# Band gap and effective hole mass in a set of crystals that contain tin

This table reports calculated band gap and effective hole mass for 15 crystals that contain tin. The calculations were made with GLLB-SC in GPAW 26.7.0. I took the structures from an earlier relaxation with r2SCAN.

| crystal | structure | band gap (eV) | hole mass (mₑ) |
|---|---|---|---|
| SnPbO3 | P4mm | 3.0 | 1.100 |
| TiSnS4 | I-4 | 2.1 | 1.014 |
| Zn2GeSnN4 | Pc | 1.9 | 0.374 |
| Ge2SnS3 | Cm | 0.5 | 0.496 |
| SnC | P6_3mc | 1.2 | 0.223 |
| SnBrCl | Cmmm | 2.8 | 0.717 |
| Ag3SnP7 | P2_1/m | 1.0 | 0.600 |
| Sn4Pb2Se5S | Cm | 0.4 | 0.143 |
| SnPbBr2F2 | P4mm | 3.7 | 1.321 |
| In2Sn2O7 | Fd-3m | 2.1 | 0.834 |
| Si6SnC5 | P31m | 1.3 | 0.518 |
| Ge3SnO8 | C2/m | 3.2 | 1.456 |
| SnC | zinc blende | 1.1 | 0.121 |
| Si3SnO8 | C2/m | 6.1 | 1.515 |
| MgSnPbS3 | P3m1 | 0.6 | 0.270 |

At 1.515 mₑ, the effective hole mass of Si3SnO8 is the largest in the set. The smallest effective hole mass belongs to SnC (zinc blende), with 0.121 mₑ. As a tendency, the band gap and the effective hole mass rise together: the crystals whose band gap is larger are mostly those whose effective hole mass is larger.

Zn2GeSnN4 does not fit this tendency: its band gap is larger than that of Ag3SnP7 (1.9 eV against 1.0 eV), yet its effective hole mass is smaller (0.374 mₑ against 0.600 mₑ). Averaged over the 4 crystals that contain oxygen, the effective hole mass is 1.226 mₑ. For the rest of the table, the mean is 0.527 mₑ.